The table below gives the mean nearest-neighbour distance, effective electron mass and effective hole mass of 10 crystals of space group Amm2. All values were obtained from PBEsol calculations carried out in VASP.

| crystal | mean nearest-neighbour distance (Å) | electron mass (mₑ) | hole mass (mₑ) |
|---|---|---|---|
| Cs2SnPbBr5Cl | 3.0654 | 0.2 | 0.087 |
| Cs2Y2Hg2Se5S | 2.7974 | 0.2 | 0.439 |
| Ca8Bi3SbO2 | 2.6845 | 0.2 | 0.195 |
| Ca8BiAs3O2 | 2.5946 | 0.2 | 0.279 |
| Zn4Te3Se | 2.5389 | 0.1 | 0.179 |
| ZrHf3S8 | 2.5145 | 0.5 | 0.347 |
| Ag5S4NCl2 | 2.2044 | 0.3 | 0.790 |
| Sr2HfPbO6 | 2.1663 | 0.2 | 0.965 |
| HfSnPb2O6 | 2.1336 | 0.3 | 0.628 |
| SrTi3Pb2O9 | 2.0102 | 0.7 | 0.701 |

Broadly speaking, the effective hole mass and the mean nearest-neighbour distance move in opposite directions: where the former is larger, the latter is usually smaller. This tendency is not without exceptions. Cs2Y2Hg2Se5S has a larger effective hole mass than Zn4Te3Se (0.439 mₑ against 0.179 mₑ), yet its mean nearest-neighbour distance is larger (2.7974 Å against 2.5389 Å).